Crystals of three elements: effective hole mass, band gap and effective electron mass

The values below are calculated with PBE in GPAW 26.7.0 and cover the effective hole mass, band gap and effective electron mass of 12 crystals of three elements. The structures come from a prior relaxation with PBEsol. We take the mean atomic mass from the formula, so it does not depend on the calculations.

| crystal | structure | mean atomic mass (u) | hole mass (mₑ) | band gap (eV) | electron mass (mₑ) |
|---|---|---|---|---|---|
| AlGa3S6 | R3 | 43 | 0.58 | 1.1 | 0.12 |
| Zn2TeS | P-4m2 | 73 | 0.25 | 1.0 | 0.13 |
| AlGa2N3 | Cc | 35 | 0.48 | 2.6 | 0.22 |
| Pb3SeS2 | P31m | 127 | 0.24 | 1.2 | 0.27 |
| ZnSnBr6 | R-3 | 83 | 0.49 | 0.8 | 0.28 |
| AlHO2 | Pmn2_1 | 15 | 0.91 | 6.1 | 0.39 |
| Li2AuCl3 | P-3m1 | 53 | 1.22 | 1.5 | 0.48 |
| SnC2O6 | C222 | 27 | 2.38 | 2.3 | 0.63 |
| Au2BrCl | I4_1md | 127 | 0.76 | 1.9 | 0.68 |
| HfSi5N8 | Pm | 31 | 1.20 | 3.0 | 0.94 |
| SnTeO4 | Pnma | 52 | 1.68 | 1.5 | 1.00 |
| CeSO | half-Heusler | 63 | 1.20 | 1.2 | 2.81 |

The largest effective hole mass belongs to SnC2O6, with 2.38 mₑ. At the other end, the effective hole mass of Pb3SeS2 is smallest, with 0.24 mₑ. Crystals with a larger effective electron mass tend to have a larger effective hole mass as well, although the trend is not strict. Compared with SnC2O6, CeSO has a larger effective electron mass (2.81 mₑ against 0.63 mₑ) but a smaller effective hole mass (1.20 mₑ against 2.38 mₑ), contrary to the trend. Another exception involves Pb3SeS2 and AlGa3S6. The effective electron mass of Pb3SeS2 is larger, at 0.27 mₑ compared with 0.12 mₑ, but its effective hole mass of 0.24 mₑ is smaller than the 0.58 mₑ of AlGa3S6. The mean effective hole mass is 1.54 mₑ among the 4 crystals that contain oxygen and 0.65 mₑ among the others.